All lattice parameter a, transverse speed of sound, elastic constant C12 and maximum zone-centre phonon frequency without LO shift values for the 13 crystals of space group Pm-3m that contain carbon below were calculated in UPET 0.3.1 at the PET-MAD-S 1.6 level.

```
crystal  a (Å)  transverse speed of sound (km/s)  C12 (GPa)  max. phonon at Γ, no LO shift (cm⁻¹)
Ca3TeC    4.99                             3.470       23.2                                   363
Sc3GaC    4.46                             4.732       35.4                                   510
Sc3InC    4.54                             4.193       40.2                                   459
Mg3GaC    4.37                             3.509       41.4                                   564
TaNb3C4   4.49                             3.640       62.5                                   481
Ta3VC4    4.40                             3.495       77.0                                   589
Ta3NbC4   4.47                             3.274       77.2                                   527
Hf4BC3    4.68                             3.585       77.5                                   572
HfTa3C4   4.50                             3.283       77.8                                   623
Hf3TaC4   4.59                             3.598       84.2                                   577
Sc4CN3    4.52                             5.949       88.4                                   529
Ti3TaC4   4.38                             4.888      100.1                                   588
V4C       3.95                             1.697      173.6                                   737
```

There is a general tendency for the maximum zone-centre phonon frequency without LO shift to be higher in crystals whose elastic constant C12 is higher. The tendency does not hold for every pair. Sc4CN3 has the higher elastic constant C12 (88.4 GPa against 77.0 GPa for Ta3VC4), yet its maximum zone-centre phonon frequency without LO shift of 529 cm⁻¹ is lower than that of Ta3VC4, at 589 cm⁻¹.